For 6 crystals that contain gold, the Fermi velocities were calculated in GPAW with PBE+SOC, and the table collects the results. The structures had been relaxed beforehand with PBEsol. The mean atomic mass was not a calculated result but followed from the formula.

| crystal | mean atomic mass (u) | mean Fermi velocity (×10⁵ m/s) |
|---|---|---|
| NiAuPdSn (P3m1) | 120.20 | 4.5 |
| AlAuSe2 (R3m) | 95.47 | 3.2 |
| Hf2Au (I4/mmm) | 184.65 | 4.7 |
| CuAuSb2 (P-3m1) | 126.01 | 7.4 |
| AlAuTe2 (R3m) | 119.79 | 3.5 |
| Al2Au (antifluorite) | 83.64 | 10.3 |

Across the table, the mean atomic mass gave no clear indication of the Fermi velocity. Of all entries, the Fermi velocity was highest for Al2Au (10.3 ×10⁵ m/s) and lowest for AlAuSe2 (3.2 ×10⁵ m/s).